Estimated Vickers hardness, lattice parameter a and c-axis thermal expansion coefficient at 300 K of crystals with the wurtzite structure

The table below lists the estimated Vickers hardness, lattice parameter a and c-axis thermal expansion coefficient at 300 K of 10 crystals with the wurtzite structure, as calculated with PET-OMAD-S in UPET 0.3.1.

| crystal | estimated Vickers hardness (GPa) | a (Å) | c-axis thermal expansion coefficient at 300 K (×10⁻⁶/K) |
|---|---|---|---|
| InSb | 2.90 | 4.5951 | 2.8 |
| AlSb | 4.05 | 4.3402 | −0.1 |
| SiC | 28.11 | 3.0775 | 4.2 |
| AlAs | 5.33 | 4.0065 | −0.4 |
| GaN | 15.45 | 3.1831 | 5.5 |
| SnC | 11.58 | 3.5577 | 6.3 |
| BN | 54.45 | 2.5413 | 2.4 |
| BP | 20.77 | 3.1797 | 4.5 |
| BAs | 15.97 | 3.3615 | 1.1 |
| GaSb | 3.98 | 4.3062 | 6.8 |

The lattice parameter a and the estimated Vickers hardness move in opposite directions in most cases, though not in every pair of crystals. AlSb departs from this trend. Its lattice parameter a is larger than that of GaSb (4.3402 Å against 4.3062 Å), yet its estimated Vickers hardness is higher (4.05 GPa against 3.98 GPa). Separating out the 3 crystals that contain antimony gives a mean lattice parameter a of 4.4138 Å for this group and 3.2725 Å for the others. At the extremes of the table are InSb, whose lattice parameter a of 4.5951 Å is the largest lattice parameter a listed, and BN, whose lattice parameter a of 2.5413 Å is the smallest lattice parameter a.